The table below lists the density of states near the Fermi level and work function of 13 films with (11-20) faces, which I calculated with LDA in VASP. The crystal structures had been relaxed with PBE before these calculations.

| crystal | crystal structure | film | DOS within 0.2 eV of the Fermi level (states/eV per atom) | work function (eV) |
|---|---|---|---|---|
| TiMoC(11-20) | P3m1 | 7.5 Å | 0.8 | 3.8 |
| AlCu(11-20) | R-3m | 5.6 Å | 0.4 | 4.2 |
| CoNiAs2(11-20) | P-3m1 | 7.2 Å | 0.6 | 5.2 |
| HfMoN2(11-20) | P-6m2 | 7.3 Å | 0.4 | 3.4 |
| Pd2TeSe(11-20) | P-6m2 | 8.1 Å | 0.6 | 5.2 |
| CuRh(11-20) | WC type | 8.0 Å | 1.4 | 4.8 |
| Mg2Sn2As3(11-20) | R3m | 10.1 Å | 0.2 | 4.5 |
| NbP(11-20) | WC type | 11.6 Å | 0.6 | 4.3 |
| SnP(11-20) | P-3m1 | 4.2 Å | 0.5 | 4.7 |
| Al3CuIr(11-20) | P3m1 | 8.4 Å | 0.4 | 4.9 |
| CoSi2(11-20) | CdI2 type | 7.0 Å | 0.8 | 4.9 |
| TiAl(11-20) | WC type | 10.1 Å | 0.9 | 3.7 |
| Mo5P2C3(11-20) | – | 7 Å, P at the surface | 0.6 | 4.8 |

I find a mean work function of 4.0 eV for the 3 crystals that contain molybdenum, and 4.6 eV for the rest. I could not identify a clear trend linking the densities of states near the Fermi level to the work functions in this set.